Band gap and density calculated for crystals of the CsCl type

Unnamed-code calculations at the r2SCAN level were carried out for 7 crystals of the CsCl type, and the resulting band gap and density are tabulated below. No calculation is required for the mean atomic mass, which is determined by the formula.

```
crystal  band gap (eV)  mean atomic mass (u)  density (g/cm³)
RuSi              0.00                  64.6              8.7
AlNi              0.00                  42.8              6.1
LaMg              0.00                  81.6              4.3
KI                4.04                  83.0              3.5
KBr               4.77                  59.5              3.1
KCl               5.81                  37.3              2.3
KF                7.72                  29.0              3.0
```

When one element is replaced by its heavier group homologues, as in KF 7.72 eV, KCl 5.81 eV, KBr 4.77 eV, KI 4.04 eV, the band gap is found to decrease at each step. Where the density is higher, the band gap is, as a rule, smaller. An exception is formed by KF and KCl: the density of KF (3.0 g/cm³) is higher than that of KCl (2.3 g/cm³), yet its band gap (7.72 eV) is larger than that of KCl (5.81 eV).